# Table of band gaps for crystals that contain selenium

I calculated the band gaps of 11 crystals that contain selenium with HSE06@PBE, using GPAW, and the values are collected in the table below. All structures had been relaxed with PBEsol first, and I used them as they were. The column with the mean atomic mass is taken from the formula, not from the calculations.

```
crystal        structure  band gap (eV)  mean atomic mass (u)
Mg3TeSeS            P3m1            2.2                  51.9
ZnCd2Se3           I-4m2            1.6                  87.9
Cd6TeSe3S2          P31m            1.7                  91.9
SiSe2           P4_12_12            2.3                  62.0
Zn2Pb2SeS3          P3m1            1.5                  90.0
K2SeI3Br3            R3m            1.7                  86.4
Ge3Sn3Te3Se2S         Cm            0.3                  95.6
RuSe2               Pa-3            1.0                  86.3
PdPtSe2S2         P2_1/c            1.1                  87.3
Cd6HgPbSe8            Pm            0.9                 107.1
GaTlTeSe          P4/mbm            0.8                 120.2
```

There is a loose tendency for crystals with a higher mean atomic mass to have a smaller band gap. An exception I noticed is Cd6TeSe3S2: its mean atomic mass of 91.9 u is above the 86.3 u of RuSe2, but its band gap, 1.7 eV, is larger than the 1.0 eV I get for RuSe2. The band gap ranges from 0.3 eV for Ge3Sn3Te3Se2S up to 2.3 eV for SiSe2. Whether all these crystals can be made is not something these calculations reveal, and some of them exist only on paper.